Change in volume per atom and maximum atomic spin moment calculated for indium-doped crystals

Using the unnamed code with HSE06, we calculated the change in volume per atom and maximum atomic spin moment of 12 indium-doped crystals. The table summarizes the values.

```json
[
  {"crystal": "CaRuPb2O6", "crystal structure": "R-3", "defect": "In-doped, cell of 30 atoms", "change in volume (%)": -1.233, "max. spin moment of an atom (μB)": 1.7},
  {"crystal": "MgTe", "crystal structure": "R3m", "defect": "In-doped, cell of 42 atoms", "change in volume (%)": 1.109, "max. spin moment of an atom (μB)": 0.3},
  {"crystal": "SiS2", "crystal structure": "I-42d", "defect": "In-doped, cell of 48 atoms", "change in volume (%)": 1.666, "max. spin moment of an atom (μB)": 0.1},
  {"crystal": "LiTaO3", "crystal structure": "R3c", "defect": "In-doped, cell of 40 atoms", "change in volume (%)": 1.819, "max. spin moment of an atom (μB)": 0.6},
  {"crystal": "Mg2PN3", "crystal structure": "Cmc2_1", "defect": "In-doped, cell of 48 atoms", "change in volume (%)": 1.864, "max. spin moment of an atom (μB)": 0.2},
  {"crystal": "LiNbO3", "crystal structure": "R3c", "defect": "In-doped, cell of 40 atoms", "change in volume (%)": 1.871, "max. spin moment of an atom (μB)": 0.6},
  {"crystal": "BiFeO3", "crystal structure": "R3c", "defect": "In-doped, cell of 40 atoms", "change in volume (%)": 2.305, "max. spin moment of an atom (μB)": 4.1},
  {"crystal": "ZnCu2SiS4", "crystal structure": "Pmn2_1", "defect": "In-doped, cell of 32 atoms", "change in volume (%)": 2.652, "max. spin moment of an atom (μB)": 0.3},
  {"crystal": "MgGeN2", "crystal structure": "Pna2_1", "defect": "In-doped, cell of 32 atoms", "change in volume (%)": 2.883, "max. spin moment of an atom (μB)": 0.4},
  {"crystal": "Ta2O5", "crystal structure": "C2/c", "defect": "In-doped, cell of 28 atoms", "change in volume (%)": 2.930, "max. spin moment of an atom (μB)": 0.8},
  {"crystal": "Sc2Ge2O7", "crystal structure": "C2/m", "defect": "In-doped, cell of 33 atoms", "change in volume (%)": 3.722, "max. spin moment of an atom (μB)": 0.7},
  {"crystal": "CdSiSnO5", "crystal structure": "C2/c", "defect": "In-doped, cell of 32 atoms", "change in volume (%)": 3.788, "max. spin moment of an atom (μB)": 0.4}
]
```

No consistent pattern links the change in volume per atom to the maximum atomic spin moment here. Of the crystals in the table, In-doped BiFeO3 has the largest maximum atomic spin moment, at 4.1 μB, and In-doped SiS2 has the smallest, at 0.1 μB.